Gap between filled and empty levels and maximum atomic spin moment of point defects in crystals that contain vanadium

Calculated values of the gap between filled and empty levels and maximum atomic spin moment follow for 7 point defects in crystals that contain vanadium. The method is r2SCAN, and the program is the unnamed code.

```
crystal   crystal structure                                      defect  gap between filled and empty levels (eV)  max. spin moment of an atom (μB)
BiVO4                I4_1/a  close pair of Cl dopants, cell of 24 atoms                                       0.8                               1.4
CaVO2                  C2/m                  Nb-doped, cell of 32 atoms                                       0.5                               2.3
VS2O8                    R3                   F-doped, cell of 33 atoms                                       0.2                               1.4
VAg3Te4               P-43m                  Cd-doped, cell of 32 atoms                                       0.1                               1.0
HfTi2VO8                 Pm   O vacancy (site 4 of 8), cell of 23 atoms                                       0.1                               1.3
CaV2O5                 Pmmn                                    12.5% Nb                                       0.0                               0.9
Na3VO4                I-42m                  Zr-doped, cell of 32 atoms                                       0.0                               0.2
```

A larger gap between filled and empty levels generally goes with a larger maximum atomic spin moment. An exception: BiVO4 (close pair of Cl dopants), with a larger gap between filled and empty levels than Nb-doped CaVO2 (0.8 eV against 0.5 eV), has a maximum atomic spin moment of 1.4 μB, which is smaller than the 2.3 μB of Nb-doped CaVO2.